## Results for point defects in crystals that contain tellurium: outward shift of the neighbours, maximum shift of a host atom and density of states near the Fermi level

Calculations with rev-vdW-DF2 in VASP gave the outward shift of the neighbours, maximum shift of a host atom and density of states near the Fermi level of the 14 point defects in crystals that contain tellurium shown below.

```
crystal     crystal structure                                                                  defect  mean outward shift of neighbours (Å)  max. shift of a host atom (Å)  DOS within 0.4 eV of the Fermi level (states/eV per atom)
PtTe                     R-3m                                     Pt-on-Te antisite, cell of 28 atoms                                  −0.2                          0.248                                                      0.508
GaGe2SbTe5               P3m1                              Ge vacancy (site 2 of 2), cell of 35 atoms                                  −0.1                          0.368                                                      0.383
FeTe                   P4/nmm                                            Fe vacancy, cell of 31 atoms                                   0.0                          0.109                                                      0.811
PdPtTe2                   R3m                      Pt-on-Te antisite (next to 3 Pd), cell of 28 atoms                                  −0.3                          0.322                                                      0.513
Pd2TeSe3                   Pc                    Pd vacancy (next to 4 Se and 2 Te), cell of 23 atoms                                   0.0                          0.106                                                      0.580
PtMoTe4                 P-6m2                             Te vacancy (next to 3 Mo), cell of 23 atoms                                   0.0                          0.053                                                      0.593
NbMoTe4                 P-6m2                                            Nb vacancy, cell of 23 atoms                                   0.0                          0.063                                                      0.352
TiMoTe4                 P-6m2                                     Te-on-Ti antisite, cell of 24 atoms                                   0.2                          0.355                                                      0.395
NiPtTe2                   R3m  Pt vacancy, +1.5% biaxial strain in the (0001) plane, cell of 27 atoms                                  −0.5                          0.715                                                      0.545
NbWTe2Se2                P3m1                                      Se-on-W antisite, cell of 24 atoms                                   0.2                          0.248                                                      0.627
TiWMo2Te8                P3m1                              Te vacancy (site 8 of 8), cell of 35 atoms                                   0.5                          1.758                                                      0.409
NbWTe4                  P-6m2                        W-on-Te antisite (next to 3 W), cell of 24 atoms                                  −0.3                          0.285                                                      0.603
HfNbTe4                 P-6m2                                     Te-on-Nb antisite, cell of 24 atoms                                   0.2                          0.327                                                      0.537
NbWTeSe3                 P3m1                                            Nb vacancy, cell of 23 atoms                                   0.0                          0.085                                                      0.362
```

At the two ends of the range in maximum shift of a host atom stand the Te vacancy in TiWMo2Te8, with 1.758 Å, and the Te vacancy in PtMoTe4, with 0.053 Å. No clear relation between density of states near the Fermi level and maximum shift of a host atom is apparent in this table.